Here are 19 crystals that contain tin with their mean nearest-neighbour distance, maximum zone-centre phonon frequency without LO shift and density, calculated with PBEsol using GPAW 26.7.0. These results don't settle which of the crystals can be made. A few of them exist only on paper.

<table>
<tr><th>crystal</th><th>structure</th><th>mean nearest-neighbour distance (Å)</th><th>max. phonon at Γ, no LO shift (cm⁻¹)</th><th>density (g/cm³)</th></tr>
<tr><td>Si2GeSnO8</td><td>Pmmm</td><td>1.8308</td><td>889.3</td><td>5.56</td></tr>
<tr><td>SnO2</td><td>P3_121</td><td>1.9506</td><td>760.0</td><td>5.06</td></tr>
<tr><td>TiSnO4</td><td>Cmmm</td><td>1.9809</td><td>763.6</td><td>5.67</td></tr>
<tr><td>Si3GeSnC3</td><td>P3m1</td><td>1.9883</td><td>803.3</td><td>4.63</td></tr>
<tr><td>MgSnO3</td><td>cubic perovskite</td><td>2.1553</td><td>783.6</td><td>5.03</td></tr>
<tr><td>SnC</td><td>P6_3mc</td><td>2.1745</td><td>650.4</td><td>6.85</td></tr>
<tr><td>CsKSnF6</td><td>P3m1</td><td>2.1952</td><td>542.7</td><td>4.27</td></tr>
<tr><td>Si6GeSn</td><td>R3m</td><td>2.4040</td><td>474.8</td><td>3.40</td></tr>
<tr><td>Si3Sn</td><td>P-3m1</td><td>2.4161</td><td>468.9</td><td>3.62</td></tr>
<tr><td>TaSn2B</td><td>P3m1</td><td>2.4182</td><td>458.4</td><td>8.79</td></tr>
<tr><td>CdSnBiP</td><td>R3m</td><td>2.6117</td><td>300.1</td><td>6.42</td></tr>
<tr><td>CdSnSbP</td><td>R3m</td><td>2.6154</td><td>313.1</td><td>5.37</td></tr>
<tr><td>GeSnTeSe</td><td>Cm</td><td>2.8284</td><td>160.3</td><td>6.31</td></tr>
<tr><td>Sn3SeS2</td><td>P-3m1</td><td>2.8884</td><td>224.6</td><td>5.65</td></tr>
<tr><td>Hg2Sn</td><td>antifluorite</td><td>2.9842</td><td>90.4</td><td>10.55</td></tr>
<tr><td>Cs2SnPbCl6</td><td>P4/mmm</td><td>2.9940</td><td>242.4</td><td>3.89</td></tr>
<tr><td>SnPb2Te2S</td><td>P-3m1</td><td>3.0509</td><td>179.4</td><td>7.63</td></tr>
<tr><td>NaSnSb</td><td>P4/nmm</td><td>3.0529</td><td>166.3</td><td>4.54</td></tr>
<tr><td>InAuSn2</td><td>P4/mmm</td><td>3.0648</td><td>111.8</td><td>9.71</td></tr>
</table>

Looking at maximum zone-centre phonon frequency without LO shift, Si2GeSnO8 comes out highest at 889.3 cm⁻¹ and Hg2Sn lowest at 90.4 cm⁻¹. There is a tendency for a higher maximum zone-centre phonon frequency without LO shift to come with a smaller mean nearest-neighbour distance. Against this, Cs2SnPbCl6 has a higher maximum zone-centre phonon frequency without LO shift than GeSnTeSe (242.4 cm⁻¹ against 160.3 cm⁻¹), while its mean nearest-neighbour distance is larger: 2.9940 Å against 2.8284 Å. Likewise, NaSnSb has a higher maximum zone-centre phonon frequency without LO shift than Hg2Sn, 166.3 cm⁻¹ against 90.4 cm⁻¹, but a larger mean nearest-neighbour distance, 3.0529 Å against 2.9842 Å. The 4 crystals that contain oxygen have a mean maximum zone-centre phonon frequency without LO shift of 799.1 cm⁻¹, and the others one of 345.8 cm⁻¹.